# Crystals that contain tin: density and mean nearest-neighbour distance

For this table we took 12 crystals that contain tin and ran AM05 calculations in SIESTA to get their density and mean nearest-neighbour distance.

```
crystal     structure  density (g/cm³)  mean nearest-neighbour distance (Å)
Na6CdSn2         C2/m            3.110                                 3.05
InAg9SnBi        P3m1           10.386                                 2.94
BaSr2Sn3O9     P4/mmm            6.461                                 2.22
Si4GeSn3           Pm            4.343                                 2.49
GeSn2Te3        P-3m1            6.398                                 3.08
Sr2NbSnO6      P4/mmm            5.817                                 2.19
Si4GeSn        C222_1            3.666                                 2.43
Si5GeSn2           P1            3.900                                 2.43
LiCu3Sn2        P-3m1            6.732                                 2.51
Ba3Sn2O7       I4/mmm            6.702                                 2.25
BaHf2SnO6        Amm2            8.254                                 2.14
CuAu3Sn4        P-3m1           10.809                                 2.72
```

Looking down the density column, CuAu3Sn4 came out on top with 10.809 g/cm³, while Na6CdSn2 was at the other end with 3.110 g/cm³. We looked for a link between density and mean nearest-neighbour distance and, for these crystals, did not find a clear one.

With almost equal densities (6.461 g/cm³ for BaSr2Sn3O9, 6.398 g/cm³ for GeSn2Te3), the two still differed clearly in mean nearest-neighbour distance, 2.22 Å against 3.08 Å. We grouped together the 3 crystals that contain silicon. Their density averaged 3.970 g/cm³, while the other crystals averaged 7.185 g/cm³.